Computed band gap and electron affinity for films with (11-20) faces that contain tellurium

Here are the band gap and electron affinity I calculated for 6 films with (11-20) faces that contain tellurium, using PBEsol as implemented in PySCF 2.15.1. The crystal structures themselves had been relaxed beforehand with PBE.

<table>
<tr><th>crystal</th><th>crystal structure</th><th>film</th><th>band gap (eV)</th><th>electron affinity (eV)</th></tr>
<tr><td>ZnTe(11-20)</td><td>wurtzite</td><td>8.7 Å</td><td>2.06</td><td>3.257</td></tr>
<tr><td>SnPb2TeS2(11-20)</td><td>P3m1</td><td>8.7 Å</td><td>0.89</td><td>3.434</td></tr>
<tr><td>CdTe(11-20)</td><td>wurtzite</td><td>11.7 Å</td><td>1.42</td><td>3.914</td></tr>
<tr><td>Hg3TeSeS(11-20)</td><td>P3m1</td><td>4.5 Å</td><td>1.30</td><td>4.001</td></tr>
<tr><td>GeTe(11-20)</td><td>R3m</td><td>12.7 Å</td><td>0.67</td><td>4.137</td></tr>
<tr><td>GeSn2Te2Se(11-20)</td><td>P3m1</td><td>6.5 Å</td><td>0.49</td><td>4.215</td></tr>
</table>

The electron affinity tends to move opposite to the band gap, in the sense that crystals whose band gap is larger mostly have a smaller electron affinity. Not every pair fits, though. CdTe(11-20) has a band gap of 1.42 eV and SnPb2TeS2(11-20) one of 0.89 eV, so CdTe(11-20) is the one with the larger band gap, and still its electron affinity of 3.914 eV is larger than the 3.434 eV of SnPb2TeS2(11-20). The band gap ranges from 0.49 eV for GeSn2Te2Se(11-20) up to 2.06 eV for ZnTe(11-20).